Below are the calculated surface energy and mean nearest-neighbour distance of 13 films with (11-20) faces. The calculations used MACE-MPA-0 as implemented in MACE 0.3.16.

| crystal | crystal structure | film | surface energy (J/m²) | mean nearest-neighbour distance (Å) |
|---|---|---|---|---|
| AlGaAsN(11-20) | R3m | 5.4 Å | 0.499 | 2.022 |
| Zn2Hg3Te3Se2(11-20) | R3m | 4.5 Å | 0.072 | 2.610 |
| ZnCd2S3(11-20) | P3m1 | 8.1 Å | 0.299 | 2.423 |
| NaBiS2(11-20) | R-3m | 4.0 Å | 0.268 | 2.592 |
| GaInP2(11-20) | R3m | 4.1 Å | 0.511 | 2.370 |
| NiSi2(11-20) | P-3m1 | 7.1 Å | 1.177 | 2.292 |
| LiInO2(11-20) | R-3m | 4.8 Å | 1.422 | 2.048 |
| CsInO2(11-20) | P6_3/mmc | 5.1 Å | 0.399 | 2.290 |
| Si3GeSn2C4(11-20) | R3m | 5.1 Å | 1.076 | 1.967 |
| Al3SbAsP(11-20) | P3m1 | 6.2 Å | 0.549 | 2.422 |
| LuYO3(11-20) | P3m1 | 5.5 Å | 1.461 | 2.133 |
| Al4AsP3(11-20) | R3m | 5.9 Å | 0.776 | 2.336 |
| ScCrC2(11-20) | P6_3/mmc | 6.5 Å | 2.365 | 1.821 |

There is a general tendency for a higher surface energy to go with a smaller mean nearest-neighbour distance. The comparison of NiSi2(11-20) with AlGaAsN(11-20) runs against the tendency: the surface energy of NiSi2(11-20) is higher (1.177 J/m² against 0.499 J/m²), whereas its mean nearest-neighbour distance is larger (2.292 Å against 2.022 Å). The same kind of deviation appears for Al3SbAsP(11-20) and CsInO2(11-20). With 0.549 J/m², Al3SbAsP(11-20) has the higher surface energy of the two (against 0.399 J/m² for CsInO2(11-20)), and yet its mean nearest-neighbour distance of 2.422 Å is larger than the value of 2.290 Å for CsInO2(11-20). Of all the entries, ScCrC2(11-20) reaches the highest surface energy and Zn2Hg3Te3Se2(11-20) the lowest, with 2.365 J/m² and 0.072 J/m² respectively.